# Elastic constant C11, volume per atom, elastic constant C44 and elastic constant C12 of crystals of the CsCl type

For 18 crystals of the CsCl type, elastic constant C11, volume per atom, elastic constant C44 and elastic constant C12 were calculated with EAM, using LAMMPS 22 Jul 2025.

| crystal | C11 (GPa) | volume per atom (Å³) | C44 (GPa) | C12 (GPa) |
|---|---|---|---|---|
| AlCo | 262 | 10.938 | 130.8 | 104.6 |
| AlNi | 198 | 11.357 | 121.1 | 143.1 |
| FeCo | 222 | 11.373 | 129.1 | 171.0 |
| CoCu | 117 | 11.682 | 102.7 | 131.8 |
| CuPd | 127 | 13.654 | 80.2 | 146.1 |
| TaCo | 152 | 14.145 | 91.5 | 166.6 |
| TiNi | 146 | 14.150 | 92.6 | 121.5 |
| CoAg | 107 | 14.200 | 73.1 | 133.7 |
| TaCu | 157 | 14.539 | 98.4 | 160.9 |
| TiCu | 125 | 14.691 | 84.1 | 109.7 |
| AuPd | 155 | 16.090 | 69.8 | 168.1 |
| TiPt | 174 | 16.666 | 78.7 | 167.7 |
| TiPd | 155 | 16.766 | 81.9 | 147.9 |
| TaW | 352 | 16.773 | 120.1 | 188.1 |
| TiAg | 122 | 17.873 | 70.6 | 125.7 |
| TiAu | 134 | 18.070 | 58.5 | 131.1 |
| MgAu | 86 | 19.085 | 65.9 | 103.2 |
| AgPb | 70 | 23.147 | 27.4 | 66.0 |

Of all crystals here, AgPb has the largest volume per atom and AlCo the smallest. Crystals with a higher elastic constant C44 mostly have a smaller volume per atom. Compare TaW and CuPd: the elastic constant C44 is higher for TaW (120.1 GPa, against 80.2 GPa), but the volume per atom is larger (16.773 Å³, against 13.654 Å³). The 5 crystals that contain cobalt have a mean volume per atom of 12.468 Å³, the others one of 16.374 Å³.